## Table of band gap and effective hole mass for crystals of space group I-4m2

The following table reports calculated band gap and effective hole mass for 7 crystals of space group I-4m2. The calculations were made with revTPSS, and VASP 6.6.1 was used throughout. The crystal structures had previously been relaxed with r2SCAN, and these calculations were made on the relaxed structures. The values of mean atomic mass are taken from the formula of each crystal and were not calculated.

```json
[
  {"crystal": "AlIn2SbP2", "band gap (eV)": 0.5, "mean atomic mass (u)": 73, "hole mass (mₑ)": 0.14},
  {"crystal": "Al3SbAs2", "band gap (eV)": 1.2, "mean atomic mass (u)": 59, "hole mass (mₑ)": 0.23},
  {"crystal": "NbAlO4", "band gap (eV)": 1.7, "mean atomic mass (u)": 31, "hole mass (mₑ)": 2.57},
  {"crystal": "YNbO4", "band gap (eV)": 1.9, "mean atomic mass (u)": 41, "hole mass (mₑ)": 2.88},
  {"crystal": "ScNbO4", "band gap (eV)": 2.1, "mean atomic mass (u)": 34, "hole mass (mₑ)": 2.39},
  {"crystal": "YNbSiGeO8", "band gap (eV)": 2.9, "mean atomic mass (u)": 34, "hole mass (mₑ)": 3.06},
  {"crystal": "NbAlSiGeO8", "band gap (eV)": 3.4, "mean atomic mass (u)": 29, "hole mass (mₑ)": 2.27}
]
```

- A tendency is apparent: the mean atomic mass is mostly lower in those crystals where the band gap is larger.
- The tendency does not hold for ScNbO4 and NbAlO4. With a band gap of 2.1 eV, ScNbO4 lies above NbAlO4 at 1.7 eV, yet the mean atomic mass of ScNbO4 is higher, with 34 u against 31 u.
- The largest band gap in the table belongs to NbAlSiGeO8 (3.4 eV). The smallest is that of AlIn2SbP2 (0.5 eV).